This entry collects calculated values of the bulk modulus, elastic constant C44 and elastic constant C11 for 12 crystals of three elements. All calculations were carried out in VASP 6.6.1 at the PBEsol+D3(BJ) level.

| crystal | structure | bulk modulus (GPa) | C44 (GPa) | C11 (GPa) |
|---|---|---|---|---|
| Sr3BiAs | Pm-3m | 33.71 | 14 | 94.26 |
| Sr3BiP | Pm-3m | 36.00 | 16 | 98.45 |
| ZnCd3Te4 | P-43m | 48.78 | 22 | 61.23 |
| Sr3BiN | Pm-3m | 52.43 | 41 | 115.77 |
| In4SbAs3 | P-43m | 56.17 | 31 | 76.34 |
| ZnCd3Se4 | P-43m | 59.94 | 25 | 72.49 |
| InCuSe2 | P-4m2 | 69.52 | 30 | 106.66 |
| Ga4SbAs3 | P-43m | 70.14 | 51 | 108.11 |
| ZnCd3S4 | P-43m | 70.78 | 29 | 85.64 |
| Al4SbAs3 | P-43m | 70.95 | 47 | 103.35 |
| CuInS2 | P-4m2 | 82.94 | 34 | 129.88 |
| ZnBeS2 | P-4m2 | 92.11 | 62 | 162.58 |

Taken as a whole, the data suggest that a higher bulk modulus is usually accompanied by a higher elastic constant C44. An exception is ZnCd3S4 compared with Sr3BiN: its bulk modulus is higher, 70.78 GPa against 52.43 GPa, yet its elastic constant C44, 29 GPa, is lower than the 41 GPa of Sr3BiN. Going down the group in the series Al4SbAs3 70.95 GPa, Ga4SbAs3 70.14 GPa, In4SbAs3 56.17 GPa, the bulk modulus falls at each step.